Computed electron affinity, band gap, ionisation energy and surface energy for films that contain bismuth

For 12 films that contain bismuth, the table gives the electron affinity, band gap, ionisation energy and surface energy obtained from PBE calculations in GPAW.

```
crystal           crystal structure    film  electron affinity (eV)  band gap (eV)  ionisation energy (eV)  surface energy (J/m²)
ZrCoBi(110)            half-Heusler   4.4 Å                    3.71           0.18                     3.9                   1.31
SrMg2Bi2(11-20)               P-3m1   4.8 Å                    3.12           1.31                     4.4                   0.44
BiAsO4(001)                  I4_1/a  11.9 Å                    4.89           2.40                     7.3                   0.42
BiSb(11-20)                     R3m   6.7 Å                    4.31           0.27                     4.6                   0.40
Ba2InBi(110)                   Amm2   7.2 Å                    2.59           0.18                     2.8                   0.37
Ga3BiAs2(100)                 I-4m2   4.2 Å                    3.83           0.59                     4.4                   0.35
Al2BiAs(11-20)                 P3m1  10.7 Å                    3.80           0.78                     4.6                   0.34
Li3Bi(0001)                P6_3/mmc  17.0 Å                    2.37           0.66                     3.0                   0.32
NaBiO2(001)                    C2/c   9.6 Å                    2.64           1.90                     4.5                   0.32
GaBi(110)               zinc blende   4.6 Å                    3.80           0.63                     4.4                   0.27
BiSb3Te4Se2(010)                 Cm   8.4 Å                    4.13           1.00                     5.1                   0.20
BiSeCl(001)                    Pnma  15.6 Å                    4.40           1.63                     6.0                   0.07
```

Where the ionisation energy is higher, the band gap is usually larger too. An exception is BiSb(11-20) against SrMg2Bi2(11-20): BiSb(11-20) has the higher ionisation energy of the two (4.6 eV against 4.4 eV), yet its band gap of 0.27 eV is smaller than that of SrMg2Bi2(11-20) (1.31 eV).